# Table of defect formation energy, outward shift of the neighbours and maximum shift of a host atom for point defects in crystals that contain oxygen

For 10 point defects in crystals that contain oxygen I computed the defect formation energy, outward shift of the neighbours and maximum shift of a host atom with SevenNet-l3i5. The calculations were carried out in SevenNet, and the table summarizes the results.

| crystal | crystal structure | defect | defect formation energy (eV) | mean outward shift of neighbours (Å) | max. shift of a host atom (Å) |
|---|---|---|---|---|---|
| YScSi2O7 | C2/m | O vacancy (site 5 of 5), cell of 43 atoms | 6.263 | −0.27 | 0.27 |
| MgZnO2 | C2/m | O vacancy (next to 4 Mg and 2 Zn), cell of 23 atoms | 5.565 | −0.03 | 0.36 |
| K2TaNbO6 | P4mm | O vacancy (next to 1 Ta), cell of 29 atoms | 5.250 | 0.24 | 0.24 |
| HfCdO3 | R32 | O vacancy (2-fold site), cell of 29 atoms | 5.181 | 0.35 | 0.55 |
| SrTiO3 | cubic perovskite | O vacancy, cell of 39 atoms | 4.974 | 0.10 | 0.12 |
| TaNbO5 | Immm | O vacancy (site 1 of 5), cell of 41 atoms | 4.178 | 0.08 | 0.22 |
| BaSrNb2O6 | P4/mmm | Ba-on-Nb antisite, cell of 30 atoms | 1.848 | 0.29 | 0.98 |
| TaNb3O8 | Cmmm | Nb vacancy (site 1 of 2), cell of 23 atoms | 1.401 | 0.16 | 0.32 |
| CuAsH2O4 | Pna2_1 | O vacancy (site 1 of 4), cell of 31 atoms | 1.255 | −0.30 | 0.84 |
| La2O3 | P-3m1 | O vacancy (6-fold site), cell of 29 atoms | 0.742 | 0.10 | 0.11 |

Of the crystals in the table, the O vacancy in YScSi2O7 has the highest defect formation energy, 6.263 eV, and the O vacancy in La2O3 has the lowest, 0.742 eV. I see no systematic connection between the defect formation energy and the outward shift of the neighbours in these data.

The reported defect energies apply to neutral defects and use the pure elements as the source and sink of atoms.